Calculated lattice parameter c and density of states near the Fermi level for crystals of the CdI2 type

The table below lists the lattice parameter c and density of states near the Fermi level of 12 crystals of the CdI2 type, all calculated with WC in SIESTA.

```
crystal  c (Å)  DOS within 0.2 eV of the Fermi level (states/eV per atom)
Al2Ga    7.021                                                       0.38
In2Cu    6.444                                                       0.34
Al2Cu    6.222                                                       0.27
Fe2Ni    6.181                                                       0.92
BaGe2    5.247                                                       0.10
BaSi2    5.229                                                       0.35
SrSi2    5.048                                                       0.22
NaGe2    5.025                                                       0.46
MgSi2    4.893                                                       0.20
CaSi2    4.825                                                       0.20
Mo2C     4.631                                                       0.48
LiSi2    4.361                                                       0.39
```

Across the table, the density of states near the Fermi level ranges from 0.10 states/eV per atom for BaGe2 to 0.92 states/eV per atom for Fe2Ni. Here the density of states near the Fermi level and the lattice parameter c appear to be largely unrelated.